### Values of mean nearest-neighbour distance and density of states near the Fermi level across crystals that contain scandium

What follows are 20 crystals that contain scandium with their mean nearest-neighbour distance and density of states near the Fermi level. Every value comes from our own r2SCAN calculations in the unnamed plane-wave code.

```
crystal	mean nearest-neighbour distance (Å)	DOS within 0.2 eV of the Fermi level (states/eV per atom)
MgScAu2 (Heusler)	2.879	0.48
NaSc2AgTe4 (P4/mmm)	2.956	0.23
ScHfCu2 (P4/mmm)	2.776	0.95
ScZn2Au (Heusler)	2.753	0.29
Sc5NiAg4 (P4/mmm)	2.895	0.75
Sc3Al3Ga2Ni (P-62m)	2.615	0.28
ScGe (Cmcm)	2.687	0.47
Sc5As4Se (I4/m)	2.701	0.21
BaScO3 (cubic perovskite)	2.261	1.08
Sc2GeS (R-3m)	2.690	0.22
ScNi2 (cubic Laves)	2.560	0.69
YSc3N (Pm-3m)	2.515	1.75
Y4ScAs5 (I4/m)	2.838	0.09
ScBP2 (P-3m1)	2.255	0.24
LiScTa (P6_3/mmc)	2.629	1.24
Sc2Ni3Ru3C2 (P-4m2)	2.123	0.61
Sc2Si2B (I4/mmm)	2.205	0.47
Sc2CN (P4/mmm)	2.292	0.43
ScCd2Ru (Heusler)	2.870	1.07
Sc2C (I4_1/amd)	2.264	0.47
```

No crystal in the table has a density of states near the Fermi level above that of YSc3N (1.75 states/eV per atom) or below that of Y4ScAs5 (0.09 states/eV per atom). In this table, the density of states near the Fermi level and the mean nearest-neighbour distance show no clear relation to each other. For BaScO3 the density of states near the Fermi level is 1.08 states/eV per atom and the mean nearest-neighbour distance is 2.261 Å. For ScCd2Ru the density of states near the Fermi level is almost the same, 1.07 states/eV per atom, but the mean nearest-neighbour distance is 2.870 Å.